Distance to the site's neighbours and substitution energy across a set of cadmium-doped crystals

Using MACE-MPA-0 calculations run in MACE, the distance to the site's neighbours and substitution energy were determined for 10 cadmium-doped crystals. The results are shown below.

```
crystal     crystal structure                                                                defect  mean distance to neighbours (Å)  substitution energy (eV)
Al2GaInSb4               P222                                            Cd-doped, cell of 32 atoms                            3.183                      -0.1
CaMgNi4                 F-43m                                            Cd-doped, cell of 24 atoms                            2.952                       0.3
TiAl                   P4/mmm                                            Cd-doped, cell of 32 atoms                            2.889                       1.0
Ge                   P6_3/mmc                                            Cd-doped, cell of 72 atoms                            2.604                       0.8
GaInP2                  P-4m2                                            Cd-doped, cell of 32 atoms                            2.585                       0.5
ZnS                    P6_3mc                                            Cd-doped, cell of 32 atoms                            2.514                       0.5
LuF3                    P-3m1  Cd-doped, +1.2% biaxial strain in the (0001) plane, cell of 36 atoms                            2.353                       8.9
ScIn3O6                    R3                                            Cd-doped, cell of 40 atoms                            2.333                       6.7
AlGaO3                    R3c                                            Cd-doped, cell of 40 atoms                            2.244                       3.5
YAlO3                    R-3c                                            Cd-doped, cell of 40 atoms                            2.181                       7.8
```

At 3.183 Å, the distance to the site's neighbours of Cd-doped Al2GaInSb4 is largest among these crystals, and at 2.181 Å, that of Cd-doped YAlO3 is smallest. On the whole, the distance to the site's neighbours runs against the substitution energy, with crystals of higher substitution energy mostly showing a smaller distance to the site's neighbours. Comparing Cd-doped TiAl with Cd-doped ZnS shows a departure from the tendency: Cd-doped TiAl has the higher substitution energy (1.0 eV versus 0.5 eV) but the larger distance to the site's neighbours (2.889 Å versus 2.514 Å). A further exception is found in Cd-doped LuF3 and Cd-doped AlGaO3. With 8.9 eV, Cd-doped LuF3 has a higher substitution energy than Cd-doped AlGaO3, which has 3.5 eV, but the distance to the site's neighbours of Cd-doped LuF3, 2.353 Å, is larger than the 2.244 Å of Cd-doped AlGaO3. Averaged over the 3 crystals that contain oxygen, the distance to the site's neighbours is 2.253 Å, compared with 2.726 Å for the others. Here the defects carry no charge, and each energy refers to exchange of atoms with the pure elements.